Point defects in crystals that contain copper: defect formation energy, maximum shift of a host atom and outward shift of the neighbours

The values in the following table are the defect formation energy, maximum shift of a host atom and outward shift of the neighbours of 11 point defects in crystals that contain copper. I obtained them from PBE calculations carried out in Quantum ESPRESSO.

\begin{tabular}{lrrrrr}
\hline
crystal & crystal structure & defect & defect formation energy (eV) & max. shift of a host atom (Å) & mean outward shift of neighbours (Å) \\
\hline
TaCu3Se4 & P-43m & Se vacancy, cell of 31 atoms & 3.6 & 0.33 & -0.2 \\
KNb2CuO6 & R32 & K vacancy, cell of 39 atoms & 2.3 & 0.19 & -0.1 \\
Na4CuAuP2 & C2/m & Au-on-P antisite, cell of 32 atoms & 1.7 & 0.25 & 0.1 \\
LiCu3 & I4/mmm & Cu vacancy (site 1 of 2), −0.5\% biaxial strain in the (110) plane, cell of 31 atoms & 1.0 & 0.14 & 0.0 \\
Cu4SbAs & P4mm & Cu-on-As antisite, cell of 24 atoms & 0.6 & 0.14 & 0.0 \\
Ba2CuSeO2 & P4/mmm & Cu vacancy, cell of 23 atoms & 0.6 & 0.20 & 0.2 \\
Al4CuRh & I422 & Al-on-Cu antisite, cell of 24 atoms & 0.4 & 0.12 & 0.1 \\
ScCuS2 & P3m1 & Cu vacancy, cell of 35 atoms & 0.4 & 0.05 & 0.0 \\
TaCu & R-3m & Cu-on-Ta antisite, cell of 32 atoms & 0.4 & 0.06 & 0.0 \\
CoNiCu & P3m1 & Ni-on-Co antisite, cell of 27 atoms & -0.1 & 0.01 & 0.0 \\
Cu2O & Pn-3m & Cu vacancy, cell of 23 atoms & -0.2 & 0.11 & -0.1 \\
\hline
\end{tabular}

I find the largest maximum shift of a host atom for the Se vacancy in TaCu3Se4 and the smallest for the Ni-on-Co antisite in CoNiCu, at 0.33 Å and 0.01 Å respectively. I see a general tendency for the maximum shift of a host atom to be larger in crystals whose defect formation energy is higher. The Cu vacancy in ScCuS2 has a higher defect formation energy than the Cu vacancy in Cu2O (0.4 eV against -0.2 eV), yet its maximum shift of a host atom is smaller: 0.05 Å against 0.11 Å. The defects are neutral, and their energies are for atoms exchanged with the pure elements.